**Table of mean nearest-neighbour distance and electronic permittivity for crystals that contain fluorine**

The table below lists the mean nearest-neighbour distance and electronic permittivity of 7 crystals that contain fluorine, calculated with PBE in VASP.

| crystal | mean nearest-neighbour distance (Å) | electronic relative permittivity |
|---|---|---|
| Rb2GeF6 (P-3m1) | 2.10 | 2.070 |
| CsMgF3 (cubic perovskite) | 2.30 | 2.410 |
| KHF2 (I4/mcm) | 1.57 | 1.874 |
| MgF2 (Imma) | 1.92 | 1.588 |
| CaF2 (Pmc2_1) | 2.28 | 2.240 |
| K3TiF7 (P4/mbm) | 2.21 | 2.158 |
| CdSnF6 (R-3) | 2.04 | 2.241 |

The largest mean nearest-neighbour distance belongs to CsMgF3, and the smallest to KHF2. As a rule, the mean nearest-neighbour distance and the electronic permittivity go up together here, though not in every case. K3TiF7 and CdSnF6 go against this: K3TiF7 has a mean nearest-neighbour distance of 2.21 Å and CdSnF6 one of 2.04 Å, but the electronic permittivity is 2.158 for K3TiF7 and 2.241 for CdSnF6, so that of K3TiF7 is lower.